Exercise: volume per atom and density for crystals of space group Immm

We look at 9 crystals of space group Immm. The table gives their volume per atom and density. The values were calculated in VASP 6.6.1 with PBE. The mean atomic mass needs no calculation of the crystal. The formula is enough.

| crystal | mean atomic mass (u) | volume per atom (Å³) | density (g/cm³) |
|---|---|---|---|
| RhOs2 | 161.1 | 14.20 | 18.8 |
| SnTe | 123.2 | 32.92 | 6.2 |
| FeW2B2 | 89.0 | 10.38 | 14.2 |
| La3N2 | 88.9 | 22.50 | 6.6 |
| Sr5P2 | 71.4 | 34.77 | 3.4 |
| Cu | 63.5 | 12.02 | 8.8 |
| CaPb2F6 | 63.2 | 16.63 | 6.3 |
| Al3Pd | 46.8 | 20.01 | 3.9 |
| MgH2 | 8.8 | 8.92 | 1.6 |

RhOs2 has the highest density in the table, 18.8 g/cm³. The lowest density belongs to MgH2, with 1.6 g/cm³. Sort the crystals by mean atomic mass. The density then mostly grows as well. So a higher mean atomic mass tends to mean a higher density.

Compare SnTe and Cu. The mean atomic mass is higher for SnTe, 123.2 u against 63.5 u. Still, the density of SnTe is lower, 6.2 g/cm³ against 8.8 g/cm³. SnTe has heavier atoms than Cu, yet it is less dense. The reason is the volume per atom, which is 32.92 Å³ for SnTe and 12.02 Å³ for Cu. Since density is mean atomic mass divided by this volume, the extra room decides the result. Likewise, Sr5P2 does not follow the trend when set beside CaPb2F6. It has a higher mean atomic mass (71.4 u against 63.2 u). Yet its density is lower (3.4 g/cm³ against 6.3 g/cm³). The volume per atom of Sr5P2 is 34.77 Å³, and that of CaPb2F6 is 16.63 Å³. Density is mean atomic mass over volume per atom. The larger volume more than makes up for the heavier atoms, so Sr5P2 is the less dense of the two. A similar mean atomic mass does not mean a similar density. FeW2B2 and La3N2 show this. Their mean atomic mass values are 89.0 u and 88.9 u. Their density values are 14.2 g/cm³ and 6.6 g/cm³.